Each row of the table is one of 13 crystals of four elements. The columns hold elastic constant C12, elastic constant C44, Debye temperature and density, and these were computed in SevenNet with SevenNet-l3i5.

| crystal | structure | C12 (GPa) | C44 (GPa) | elastic Debye temperature (K) | density (g/cm³) |
|---|---|---|---|---|---|
| YNbGe2O8 | I-4 | 157.6 | 44.1 | 506 | 5.722 |
| W2SiGeO8 | I-4 | 231.6 | 61.7 | 449 | 8.045 |
| Mg3ZnSi4N8 | R-3m | 173.7 | 80.5 | 848 | 4.332 |
| Ta5AlSiC3 | R3m | 131.4 | 101.3 | 362 | 12.115 |
| MnFeNi9Pt | P4mm | 171.8 | 106.7 | 410 | 10.159 |
| Li6AsPO8 | P23 | 35.8 | 33.8 | 553 | 2.764 |
| CuPtIrRu | P4mm | 130.0 | 73.0 | 283 | 16.167 |
| SnPbTeO2 | I4mm | 79.2 | 9.5 | 174 | 8.077 |
| NaLaHf2O6 | P4/mmm | 71.0 | 59.9 | 457 | 7.382 |
| ZnIn2SnO6 | R-3 | 113.9 | 44.8 | 398 | 6.540 |
| ScGaCuO4 | R3m | 137.1 | 40.4 | 443 | 4.950 |
| Ti2Ta3NbN6 | P-6m2 | 240.9 | 97.7 | 517 | 10.737 |
| Cd4Te2SeS | P3m1 | 33.0 | 11.2 | 161 | 5.270 |

For most crystals here, the elastic constant C44 and the elastic constant C12 change in the same direction. A higher elastic constant C44 usually comes with a higher elastic constant C12. Not every pair fits. Compare Ta5AlSiC3 (elastic constant C44 101.3 GPa, elastic constant C12 131.4 GPa) with W2SiGeO8 (elastic constant C44 61.7 GPa, elastic constant C12 231.6 GPa). The elastic constant C44 is higher for Ta5AlSiC3, and yet the elastic constant C12 is lower. The elastic constant C12 is highest for Ti2Ta3NbN6 (240.9 GPa) and lowest for Cd4Te2SeS (33.0 GPa).